# Minimum direct gaps across crystals with the rutile structure that contain fluorine, calculated values

The minimum direct gaps of 7 crystals with the rutile structure that contain fluorine are tabulated below. I obtained them from calculations with HSE06@PBE, carried out in GPAW. Structural relaxation was done separately, with PBE, before the calculations reported here. Mean atomic masses are taken from the formulas, not from the calculations.

```
crystal	minimum direct gap (eV)	mean atomic mass (u)
SnF2	3.849	52.2
CdF2	4.818	50.1
SrF2	8.383	41.9
ZnF2	5.998	34.5
CaF2	8.924	26.0
MgF2	9.106	20.8
BeF2	11.116	15.7
```

I find the largest minimum direct gap for BeF2, 11.116 eV, and the smallest minimum direct gap for SnF2, 3.849 eV. Sorting the table by mean atomic mass puts most crystals in roughly the reverse order by minimum direct gap, so a higher mean atomic mass usually means a smaller minimum direct gap. An example against the trend: SrF2 has a higher mean atomic mass than ZnF2, 41.9 u compared with 34.5 u, and still a larger minimum direct gap, 8.383 eV compared with 5.998 eV. The series BeF2 11.116 eV, MgF2 9.106 eV, CaF2 8.924 eV, SrF2 8.383 eV changes one element down a group of the periodic table, and each step lowers the minimum direct gap.